Using UPET with PET-MAD-S 1.6, we computed the elastic constant C44, elastic constant C12 and estimated Vickers hardness of 12 crystals of two elements. The results are listed in the table.

<table>
<tr><th>crystal</th><th>structure</th><th>C44 (GPa)</th><th>C12 (GPa)</th><th>estimated Vickers hardness (GPa)</th></tr>
<tr><td>Si7Ge</td><td>I-42m</td><td>67</td><td>58.59</td><td>8</td></tr>
<tr><td>SiC</td><td>wurtzite</td><td>144</td><td>104.09</td><td>26</td></tr>
<tr><td>AlN</td><td>wurtzite</td><td>118</td><td>118.05</td><td>19</td></tr>
<tr><td>SiGe</td><td>wurtzite</td><td>40</td><td>53.01</td><td>7</td></tr>
<tr><td>BP</td><td>zinc blende</td><td>183</td><td>86.95</td><td>24</td></tr>
<tr><td>Ge3Sn</td><td>P-4m2</td><td>36</td><td>26.74</td><td>4</td></tr>
<tr><td>Si3N4</td><td>I-43d</td><td>220</td><td>197.89</td><td>23</td></tr>
<tr><td>SiSn7</td><td>P-43m</td><td>26</td><td>33.37</td><td>3</td></tr>
<tr><td>Ge9Sn</td><td>R3m</td><td>30</td><td>35.87</td><td>5</td></tr>
<tr><td>InN</td><td>wurtzite</td><td>49</td><td>111.51</td><td>8</td></tr>
<tr><td>GaAs</td><td>wurtzite</td><td>33</td><td>41.02</td><td>6</td></tr>
<tr><td>GaP</td><td>zinc blende</td><td>64</td><td>55.46</td><td>8</td></tr>
</table>

I found that a higher estimated Vickers hardness usually went together with a higher elastic constant C44. An exception to this was SiC: its estimated Vickers hardness (26 GPa) was higher than that of Si3N4 (23 GPa), but its elastic constant C44 (144 GPa) was lower than that of Si3N4 (220 GPa). At the top end, the elastic constant C44 of Si3N4 was 220 GPa. At the bottom end was SiSn7, with an elastic constant C44 of 26 GPa.